## Ionisation energy, minimum direct gap and electron affinity for a set of films with (110) faces

Listed here are 6 films with (110) faces with their ionisation energy, minimum direct gap and electron affinity, calculated with r2SCAN in GPAW.

```
crystal      crystal structure    film  ionisation energy (eV)  minimum direct gap (eV)  electron affinity (eV)
CdSe(110)          zinc blende   4.3 Å                    5.98                    2.248                   3.728
LaSO(110)                 Cmce  10.7 Å                    3.81                    2.312                   1.617
TiO2(110)             I4_1/amd   6.7 Å                    6.81                    2.608                   4.201
ZnS(110)           zinc blende   3.9 Å                    6.34                    3.342                   2.995
Si2N2O(110)             Cmc2_1  18.9 Å                    6.93                    4.570                   2.531
LiCl(110)            rock salt   8.9 Å                    6.95                    5.785                   1.170
```

The ionisation energy is highest for LiCl(110) and lowest for LaSO(110). Crystals with a higher ionisation energy mostly have a larger minimum direct gap as well. For CdSe(110) and LaSO(110) the order is not as expected. CdSe(110) has a higher ionisation energy (5.98 eV against 3.81 eV) and a smaller minimum direct gap (2.248 eV against 2.312 eV). TiO2(110) and Si2N2O(110) are close in ionisation energy (6.81 eV, 6.93 eV) but not in minimum direct gap (2.608 eV, 4.570 eV).